Table: Fermi velocity, density of states near the Fermi level and lattice parameter a for crystals with the Heusler structure

This table holds the Fermi velocity, density of states near the Fermi level and lattice parameter a for 8 crystals with the Heusler structure. None of it is measured: the numbers were computed with LDA, using VASP 6.6.1.

<table>
<tr><th>crystal</th><th>mean Fermi velocity (×10⁵ m/s)</th><th>DOS within 0.2 eV of the Fermi level (states/eV per atom)</th><th>a (Å)</th></tr>
<tr><td>ScNi2Sb</td><td>3.8</td><td>0.5</td><td>6.1138</td></tr>
<tr><td>Al2NiRu</td><td>4.6</td><td>0.4</td><td>5.7985</td></tr>
<tr><td>Al2PtIr</td><td>5.1</td><td>0.6</td><td>6.0301</td></tr>
<tr><td>LiGa2Co</td><td>6.0</td><td>0.5</td><td>5.7172</td></tr>
<tr><td>ZnNi2Ge</td><td>6.7</td><td>0.5</td><td>5.6769</td></tr>
<tr><td>Li2AgBi</td><td>7.6</td><td>0.3</td><td>6.5011</td></tr>
<tr><td>Li2AlAg</td><td>10.7</td><td>0.3</td><td>6.0813</td></tr>
<tr><td>Li2AuPd</td><td>11.0</td><td>0.2</td><td>5.8814</td></tr>
</table>

Of all the entries, Al2PtIr has the highest density of states near the Fermi level, at 0.6 states/eV per atom, and Li2AuPd has the lowest, at 0.2 states/eV per atom. If you sort by density of states near the Fermi level, you will see the Fermi velocity fall as the density of states near the Fermi level rises for most of the crystals, though not for every one. An exception to watch for is Al2PtIr. Its density of states near the Fermi level of 0.6 states/eV per atom is above the 0.5 states/eV per atom of ScNi2Sb, and still its Fermi velocity (5.1 ×10⁵ m/s) is higher than that of ScNi2Sb (3.8 ×10⁵ m/s). Another case is LiGa2Co against Al2NiRu. With 0.5 states/eV per atom, LiGa2Co has a higher density of states near the Fermi level than Al2NiRu with 0.4 states/eV per atom, and still the Fermi velocity of LiGa2Co, 6.0 ×10⁵ m/s, is higher than that of Al2NiRu, 4.6 ×10⁵ m/s. If we take only the 4 crystals that contain lithium, the density of states near the Fermi level averages 0.3 states/eV per atom. Over the remaining crystals it averages 0.5 states/eV per atom.